Computed surface energy and band gap for films that contain indium

We calculated the surface energy and band gap of 13 films that contain indium with PBE, running the calculations in CP2K. The table gathers the results.

| crystal | crystal structure | film | surface energy (J/m²) | band gap (eV) |
|---|---|---|---|---|
| ZnAlInS4(11-20) | R3m | 7.9 Å | 0.33 | 1.42 |
| Al3GaIn2N6(10-10) | P31m | 9.9 Å | 1.47 | 1.29 |
| InBP2(11-20) | R3m | 3.7 Å | 0.09 | 1.19 |
| AgInTe2(110) | I-42d | 7.0 Å | 0.23 | 1.15 |
| Y2ScInN4(11-20) | R-3m | 6.8 Å | 1.84 | 1.04 |
| In2AsP(11-20) | R3m | 8.6 Å | 0.49 | 1.02 |
| GaInN2(100) | Pmn2_1 | 6.8 Å | 1.23 | 0.89 |
| AlGaIn2Sb4(010) | Cm | 9.1 Å | 0.39 | 0.81 |
| Ga5InAs6(010) | Cm | 12.4 Å | 0.53 | 0.76 |
| GaIn2As2P(11-20) | P3m1 | 6.3 Å | 0.53 | 0.61 |
| Ga2In3(100) | I4/mmm | 3.4 Å | 0.48 | 0.00 |
| InAgO2(10-10) | R-3m | 5.8 Å | 1.03 | 0.00 |
| In2Ag(101) | I4/mcm | 13.4 Å | 0.45 | 0.00 |

Knowing the band gap of a crystal in this table tells you little about its surface energy.